**Films with (110) faces compared by minimum direct gap, ionisation energy and electron affinity**

Using GPAW with PBE, we computed the minimum direct gap, ionisation energy and electron affinity of 13 films with (110) faces. The table summarizes the results.

```
crystal	crystal structure	film	minimum direct gap (eV)	ionisation energy (eV)	electron affinity (eV)
Al2PN(110)	–	8 Å, N at the surface	0.5	4.957	4.41
InAs(110)	–	11 Å, As at the surface	0.6	4.840	4.27
Cd2TeSe(110)	–	9 Å, Se at the surface	1.1	5.489	4.38
Ge(110)	diamond	8.1 Å, H-capped	1.1	4.498	3.66
SnS2(110)	Fd-3m	5.3 Å	1.2	5.664	4.56
CuBr(110)	zinc blende	12.1 Å	1.5	5.197	4.04
BP(110)	zinc blende	9.5 Å	1.5	5.588	5.09
In2Se3(110)	Imm2	3.9 Å	1.8	5.736	4.05
C(110)	diamond	8.8 Å, H-capped	2.1	3.130	1.01
SiS2(110)	–	14 Å, S at the surface	2.5	6.774	4.30
BN(110)	zinc blende	10.3 Å	3.0	6.630	4.15
RbKIBr(110)	P4/mmm	7.1 Å	4.1	5.802	1.74
KCl(110)	rock salt	13.5 Å	4.3	5.806	1.46
```

Looking across the table, ionisation energy and minimum direct gap mostly move together, a higher ionisation energy usually meaning a larger minimum direct gap. Compare Cd2TeSe(110) and C(110): Cd2TeSe(110) has the higher ionisation energy, 5.489 eV against 3.130 eV, yet its minimum direct gap of 1.1 eV is smaller than the 2.1 eV found for C(110). Of all entries, KCl(110) has the largest minimum direct gap, at 4.3 eV, and Al2PN(110) the smallest, at 0.5 eV. Compare In2Se3(110) and RbKIBr(110). Their ionisation energies are close, 5.736 eV and 5.802 eV, yet their minimum direct gaps are 1.8 eV and 4.1 eV.